**Change in volume per atom and distance to the site's neighbours of point defects in crystals that contain calcium**

The table contains 13 point defects in crystals that contain calcium together with their change in volume per atom and distance to the site's neighbours, which were calculated with PET-OMat-S+D3(BJ) in UPET.

| crystal | crystal structure | defect | change in volume (%) | mean distance to neighbours (Å) |
|---|---|---|---|---|
| CaPbF4 | P2_1/m | 12.5% O | -2.9 | 2.3232 |
| CaMg5Te6 | Cm | 10% Ga | -0.1 | 2.8034 |
| CaLiSb | P4/nmm | Sn-doped, +1% biaxial strain in the (001) plane, cell of 24 atoms | 0.0 | 3.0236 |
| Ca2Nb2O7 | Fd-3m | Bi-doped, cell of 44 atoms | 0.3 | 2.2816 |
| CaCdF4 | Pmmn | Ag-doped, cell of 24 atoms | 0.3 | 2.3859 |
| CaO2 | C2/c | 25% Y | 0.4 | 2.3430 |
| Rb2CaSnCl6 | R3 | Tl-doped, cell of 30 atoms | 0.4 | 3.5551 |
| CaCl2 | Pnnm | Se-doped, cell of 24 atoms | 0.9 | 2.8739 |
| CaLi3MnN3 | R-3 | Sb-doped, cell of 32 atoms | 0.9 | 2.5053 |
| BaCa2AsP | P4mm | Te-doped, cell of 30 atoms | 2.5 | 3.0643 |
| Na3CaYSe4 | P-43m | Pb-doped, cell of 36 atoms | 2.9 | 3.0126 |
| CaZn2As2 | P-3m1 | Sb-doped, cell of 30 atoms | 3.5 | 2.7734 |
| CaGe2O5 | Pbam | In-doped, cell of 32 atoms | 3.7 | 2.1238 |

No clear relation between distance to the site's neighbours and change in volume per atom could be seen in this table. For CaPbF4 with 12.5% O and Bi-doped Ca2Nb2O7, the distance to the site's neighbours was nearly equal, 2.3232 Å against 2.2816 Å, yet the change in volume per atom differed clearly, -2.9 % against 0.3 %.